**Results for crystals of space group R-3m that contain gallium: volume per atom and density of states near the Fermi level**

Calculations with PBEsol in GPAW 26.7.0 give the volume per atom and density of states near the Fermi level for each of the 10 crystals of space group R-3m that contain gallium in the table.

| crystal | volume per atom (Å³) | DOS within 0.2 eV of the Fermi level (states/eV per atom) |
|---|---|---|
| Ga2SbF | 17.772 | 0.20 |
| Be2GaCo4Ge | 10.147 | 0.27 |
| Li4GaIn2As | 17.230 | 0.29 |
| Li4GaIn2Sb | 18.418 | 0.31 |
| AlGaPt | 17.255 | 0.38 |
| Ga2TeS | 20.823 | 0.41 |
| GaInTe2 | 26.628 | 0.42 |
| Ga2SbCl | 23.840 | 0.46 |
| Ga2SbBr | 24.876 | 0.48 |
| SrLi2Ga | 23.890 | 0.59 |

On the whole, the density of states near the Fermi level and the volume per atom rise together: where the density of states near the Fermi level is higher, the volume per atom is mostly larger too. Not every pair follows the tendency. Li4GaIn2As has the higher density of states near the Fermi level (0.29 states/eV per atom, compared with 0.20 states/eV per atom for Ga2SbF), yet its volume per atom is smaller (17.230 Å³, compared with 17.772 Å³). Consider Ga2SbF 17.772 Å³, Ga2SbCl 23.840 Å³, Ga2SbBr 24.876 Å³. Replacing one element with the next one down its group raises the volume per atom at every step.